### Data set on crystals with the Heusler structure: formation energy, mean nearest-neighbour distance and density of states near the Fermi level

For 14 crystals with the Heusler structure, the formation energy, mean nearest-neighbour distance and density of states near the Fermi level were computed with PBEsol using GPAW 26.7.0, and the results are collected in the following table. Unlike the other columns, the mean atomic mass is obtained directly from the composition.

| crystal | formation energy (eV/atom) | mean nearest-neighbour distance (Å) | mean atomic mass (u) | DOS within 0.2 eV of the Fermi level (states/eV per atom) |
|---|---|---|---|---|
| NbAlRu2 | -0.63 | 2.6523 | 80.51 | 0.1 |
| KAg2Sb | 0.04 | 3.0808 | 94.15 | 0.2 |
| MgZn2Ag | -0.07 | 2.7335 | 65.73 | 0.2 |
| LiIn2Pt | -0.53 | 2.8174 | 107.92 | 0.2 |
| Cu2PdSn | -0.17 | 2.6592 | 88.06 | 0.3 |
| LiGa2Ru | -0.35 | 2.5964 | 61.86 | 0.4 |
| LuPd2Sn | -0.90 | 2.8667 | 126.63 | 0.4 |
| MnRh2Ge | -0.39 | 2.6034 | 83.35 | 0.5 |
| MgCo2Si | -0.35 | 2.4457 | 42.56 | 0.5 |
| Lu2MgGa | -0.30 | 3.0508 | 110.99 | 0.6 |
| GaFe2Ru | 0.07 | 2.5323 | 70.62 | 1.1 |
| NbRuMo2 | 0.08 | 2.7092 | 96.47 | 1.2 |
| CdNi2Ru | 0.30 | 2.5797 | 82.72 | 1.4 |
| CoNi2Sn | -0.03 | 2.5371 | 73.76 | 1.4 |

Of the crystals listed, KAg2Sb has the largest mean nearest-neighbour distance, 3.0808 Å, and MgCo2Si has the smallest mean nearest-neighbour distance, 2.4457 Å. The mean atomic masses roughly follow the mean nearest-neighbour distances, with the higher mean atomic masses found mostly among the crystals of larger mean nearest-neighbour distance. A counterexample is MgZn2Ag, whose mean nearest-neighbour distance (2.7335 Å) is larger than that of MnRh2Ge (2.6034 Å) but whose mean atomic mass (65.73 u) is lower than the value for MnRh2Ge (83.35 u).